For 8 crystals that contain cobalt, the net spin moment per atom and volume per atom were calculated with PBE+U using VASP, and the results are collected in the table below. Unlike the other columns, the mean atomic mass was not calculated. It is fixed by the formula of each crystal.

| crystal | structure | mean atomic mass (u) | net moment per atom (μB) | volume per atom (Å³) |
|---|---|---|---|---|
| VCoO2F2 | Ama2 | 29.98 | 0.33 | 11.4 |
| CsAlCoF6 | Imma | 36.98 | 0.33 | 15.2 |
| KNb3Co2O10 | P4/mmm | 37.23 | 0.38 | 14.7 |
| Sr3AlCoO6 | R-3c | 40.43 | 0.00 | 12.7 |
| CsRbCo2F8 | P4/nmm | 40.69 | 0.00 | 16.4 |
| Co4Sb2O9 | P-3c1 | 41.55 | 0.00 | 11.2 |
| MnCo2BiO6 | Cmcm | 47.78 | 0.40 | 13.4 |
| YCoW2O8 | P2 | 53.63 | 0.17 | 12.5 |

In this table there is no clear relation between the volume per atom and the net spin moment per atom. With a volume per atom of 11.4 Å³, VCoO2F2 is very close to Co4Sb2O9 (11.2 Å³), but the net spin moment per atom differs markedly between the two (0.33 μB against 0.00 μB).